A table of crystals that contain zinc and their effective electron mass, shear modulus and band gap

For a first look at crystals that contain zinc, the table shows the effective electron mass, shear modulus and band gap of 15 of them, as calculated with PBEsol in the unnamed code.

| crystal | electron mass (mₑ) | shear modulus (GPa) | band gap (eV) |
|---|---|---|---|
| Zn4CdS5 (R3m) | 0.2 | 29.6 | 1.5 |
| ZnCd2Te3 (C2) | 0.1 | 16.8 | 0.8 |
| ZnSiP2 (P-4m2) | 0.4 | 53.7 | 0.7 |
| Zn4CdTeSe4 (Imm2) | 0.1 | 23.8 | 0.6 |
| MgZn2Cd3Te6 (P31m) | 0.1 | 15.5 | 1.1 |
| Zn4Te3Se (P-43m) | 0.1 | 25.0 | 1.0 |
| ZnBe2CdTe2Se2 (Cm) | 0.2 | 29.0 | 1.3 |
| ZnO (P4_2/mnm) | 0.2 | 33.6 | 0.7 |
| MgZn5S6 (Pmm2) | 0.2 | 30.6 | 2.2 |
| ZnBe2CdTe3Se (Cm) | 0.2 | 28.2 | 1.6 |
| MgZn4S3O2 (Imm2) | 0.2 | 33.9 | 0.8 |
| ZnBe3SeS3 (R3m) | 0.4 | 50.4 | 1.4 |
| MgZn4CdO6 (Cm) | 0.2 | 35.4 | 0.7 |
| ZnCr2O4 (I4_1/amd) | 0.9 | 64.7 | 1.2 |
| Zn2SiO4 (Pbam) | 0.3 | 71.5 | 2.4 |

The shear modulus runs from 15.5 GPa for MgZn2Cd3Te6 up to 71.5 GPa for Zn2SiO4. As a general tendency, the shear modulus is higher where the effective electron mass is larger. The trend is not followed by ZnSiP2 and Zn2SiO4. The effective electron mass of ZnSiP2 is larger (0.4 mₑ, against 0.3 mₑ for Zn2SiO4), while the shear modulus of ZnSiP2, at 53.7 GPa, is lower than the 71.5 GPa of Zn2SiO4. We can split the table into two groups: 6 crystals that contain tellurium, with a mean shear modulus of 23.1 GPa, and the rest, with a mean of 44.8 GPa.